The table lists 10 point defects in crystals that contain zirconium with their defect formation energy and density of states near the Fermi level. We calculate all values with PBEsol in VASP.

```
crystal     crystal structure                                                       defect  defect formation energy (eV)  DOS within 0.4 eV of the Fermi level (states/eV per atom)
ZrHf5C6                  C2/m                   Hf vacancy (site 1 of 3), cell of 23 atoms                          10.0                                                      0.328
ZrHf3Mo8                  R3m  Hf vacancy (next to 3 Hf, 12 Mo and 1 Zr), cell of 35 atoms                           5.8                                                      0.726
ZrCo2Si2               I4/mmm                                 Si vacancy, cell of 24 atoms                           3.9                                                      0.726
ZrCuSiP                P4/nmm                                  P vacancy, cell of 31 atoms                           2.5                                                      0.217
ZrHf2MoPb2               Immm                          Pb-on-Hf antisite, cell of 36 atoms                           1.8                                                      0.631
ZrHfAl2Ni2              P-62m                   Ni vacancy (site 3 of 3), cell of 35 atoms                           1.8                                                      0.556
ZrTaC2                   Pmm2            Ta-on-Zr antisite (site 1 of 3), cell of 24 atoms                           0.5                                                      0.284
Zr3TiN4                 Pm-3m                          Ti-on-Zr antisite, cell of 32 atoms                           0.3                                                      0.381
ZrRu                CsCl type                             H interstitial, cell of 33 atoms                           0.0                                                      0.392
Zr2CuSe4               spinel                                 Cu vacancy, cell of 27 atoms                          -0.3                                                      0.339
```

- At the top of the defect formation energy scale stands the Hf vacancy in ZrHf5C6, with 10.0 eV. At the bottom stands the Cu vacancy in Zr2CuSe4, with -0.3 eV.
- We find no clear link between the density of states near the Fermi level and the defect formation energy in these crystals.
- The mean defect formation energy is 4.8 eV for the 4 crystals that contain hafnium and 1.1 eV for all others.

Here the defects are neutral. We give their energies for atoms exchanged with the pure elements.